The table below lists the mean nearest-neighbour distance, bulk modulus and density of 10 crystals that contain scandium, as calculated with MACE-MPA-0 in MACE.

```
crystal             mean nearest-neighbour distance (Å)  bulk modulus (GPa)  density (g/cm³)
Sc4HfSi2GeO14 (Cm)                                 1.80              125.44             4.18
Sc4Cu3AgO8 (R-3m)                                  1.95              130.65             4.69
ScTaO4 (P2/c)                                      1.97              167.26             6.70
ScInO3 (P6_3/mmc)                                  2.10              141.41             5.23
Ba2ScNbO6 (Fm-3m)                                  2.22              144.88             5.85
Sc3In2N5 (R-3m)                                    2.28              174.68             5.99
ScMnCo (Amm2)                                      2.52              134.65             6.33
Sc2ZrRu3P3 (Amm2)                                  2.54              202.51             7.00
LaSc2S4Br (P4/mmm)                                 2.60               53.41             3.01
ScCdSbS (R3m)                                      2.61               33.29             4.17
```

Crystals with a higher bulk modulus mostly have a higher density as well. Not every pair fits, however. For Ba2ScNbO6 and ScMnCo the bulk modulus is 144.88 GPa and 134.65 GPa, and the density is 5.85 g/cm³ and 6.33 g/cm³, so the higher bulk modulus here goes with the lower density.